### Calculated values of effective hole mass, minimum optical phonon frequency and density for crystals of two elements

Calculations with r2SCAN+D3(BJ) in the unnamed code were carried out for 8 crystals of two elements. The resulting effective hole mass, minimum optical phonon frequency and density are summarized in the table.

| crystal | hole mass (mₑ) | min. optical phonon at Γ (cm⁻¹) | density (g/cm³) |
|---|---|---|---|
| NiO2 (CdI2 type) | 3.393 | 532.7 | 5.15 |
| AlN (wurtzite) | 0.684 | 249.6 | 3.30 |
| MgCl2 (CdI2 type) | 1.319 | 163.5 | 2.39 |
| HfS2 (CdI2 type) | 0.785 | 157.9 | 6.01 |
| Sb2Te3 (R-3m) | 0.075 | 47.8 | 6.36 |
| BiCl (C2/m) | 0.329 | 30.4 | 6.46 |
| BiBr (C2/m) | 0.461 | 24.9 | 6.84 |
| BiI (C2/m) | 0.504 | 21.2 | 6.82 |

A broad positive relation between effective hole mass and minimum optical phonon frequency is seen: the crystals with a larger effective hole mass mostly show a higher minimum optical phonon frequency. One deviation is seen for BiI compared with Sb2Te3: the effective hole mass is larger for BiI (0.504 mₑ) than for Sb2Te3 (0.075 mₑ), whereas the minimum optical phonon frequency of BiI (21.2 cm⁻¹) is lower than that of Sb2Te3 (47.8 cm⁻¹).